Calculations with PBE in VASP give the lattice parameter a, density and degree of spin polarisation near the Fermi level of the 10 crystals with the Heusler structure listed in the table below. One column stands apart: the mean atomic mass is fixed by the formula and is not a result of the calculations.

<table>
<tr><th>crystal</th><th>a (Å)</th><th>density (g/cm³)</th><th>degree of spin polarisation (%)</th><th>mean atomic mass (u)</th></tr>
<tr><td>Ca2NdIn</td><td>8.05</td><td>4.32</td><td>82.97</td><td>84.80</td></tr>
<tr><td>Sr2NdIn</td><td>8.47</td><td>4.75</td><td>71.11</td><td>108.58</td></tr>
<tr><td>Sr2SmIn</td><td>8.48</td><td>4.79</td><td>83.34</td><td>110.11</td></tr>
<tr><td>Ba2NdIn</td><td>8.72</td><td>5.35</td><td>82.66</td><td>133.43</td></tr>
<tr><td>TiAl2Pt</td><td>6.24</td><td>8.12</td><td>64.30</td><td>74.23</td></tr>
<tr><td>VCo2Ge</td><td>5.77</td><td>8.35</td><td>66.05</td><td>60.36</td></tr>
<tr><td>Zn2RhRu</td><td>6.05</td><td>10.03</td><td>47.17</td><td>83.69</td></tr>
<tr><td>Ni2ReSn</td><td>6.10</td><td>12.35</td><td>9.52</td><td>105.58</td></tr>
<tr><td>Ru2ReSi</td><td>6.06</td><td>12.43</td><td>35.62</td><td>104.11</td></tr>
<tr><td>TbInAu2</td><td>7.04</td><td>12.70</td><td>70.72</td><td>166.92</td></tr>
</table>

The degree of spin polarisation near the Fermi level tends to follow the lattice parameter a. Crystals whose lattice parameter a is larger mostly show a higher degree of spin polarisation near the Fermi level, though not in every case. Compare Ni2ReSn with VCo2Ge. The lattice parameter a is 6.10 Å for Ni2ReSn and 5.77 Å for VCo2Ge, so that of Ni2ReSn is larger. Even so, the degree of spin polarisation near the Fermi level of Ni2ReSn, 9.52 %, is lower than that of VCo2Ge, 66.05 %. Taking the 5 crystals that contain indium on their own, we find a mean degree of spin polarisation near the Fermi level of 78.16 %. For the remaining crystals the mean is 44.53 %.